Values of minimum direct gaps were computed with SCAN in VASP for 10 crystals that contain fluorine. They are listed below. The geometries were taken from earlier relaxations with PBE. The mean atomic mass given in the table is obtained from the formula, not from the calculations.

| crystal | structure | mean atomic mass (u) | minimum direct gap (eV) |
|---|---|---|---|
| Na4PdPtF12 | R-3m | 35 | 2.1 |
| K4PdPtF12 | R-3m | 38 | 2.2 |
| Cs4PdPtF12 | R-3m | 59 | 2.2 |
| ScH2F | P4/mmm | 16 | 2.7 |
| AlH2F | P4/mmm | 12 | 4.4 |
| Na3HF2 | C2/m | 18 | 4.8 |
| SrMgF4 | P4/mmm | 31 | 6.4 |
| NaYF4 | R-3m | 31 | 7.4 |
| LaLuF6 | P2/m | 53 | 7.4 |
| KHF2 | I4/mcm | 20 | 7.6 |

The largest minimum direct gap in the table is that of KHF2, 7.6 eV, and the smallest is that of Na4PdPtF12, 2.1 eV. Comparing the minimum direct gap with the mean atomic mass for these crystals gives no clear relation. For the 3 crystals that contain palladium, the mean minimum direct gap is 2.2 eV. The rest have a mean of 5.8 eV.

The calculations say nothing about whether all of these crystals can be made, and some of them exist only on paper.